# Calculation of effective electron mass, band gap and effective hole mass for crystals of three elements

The table lists the effective electron mass, band gap and effective hole mass of 6 crystals of three elements, as calculated at the LDA level with GPAW. Prior to these calculations, the structures were relaxed with PBE+D3(BJ). As a rule, smaller band gaps are calculated with LDA than are measured.

| crystal | electron mass (mₑ) | band gap (eV) | hole mass (mₑ) |
|---|---|---|---|
| WMoO4 (P-6m2) | 0.648 | 0.43 | 0.47 |
| BiClO (P4/nmm) | 0.368 | 2.48 | 1.12 |
| MoTeSe (R3m) | 0.490 | 0.53 | 1.07 |
| Ga3SeS2 (C2/m) | 0.143 | 0.99 | 0.28 |
| W4SeS7 (P3m1) | 0.524 | 0.67 | 0.81 |
| Al2SeS (P-6m2) | 0.484 | 1.09 | 0.48 |

The band gap and the effective electron mass are found to change in opposite directions in most cases. BiClO goes against this: its band gap is larger than that of Ga3SeS2 (2.48 eV against 0.99 eV), yet its effective electron mass is larger (0.368 mₑ against 0.143 mₑ). The largest band gap in the table is found for BiClO (2.48 eV), and the smallest for WMoO4 (0.43 eV).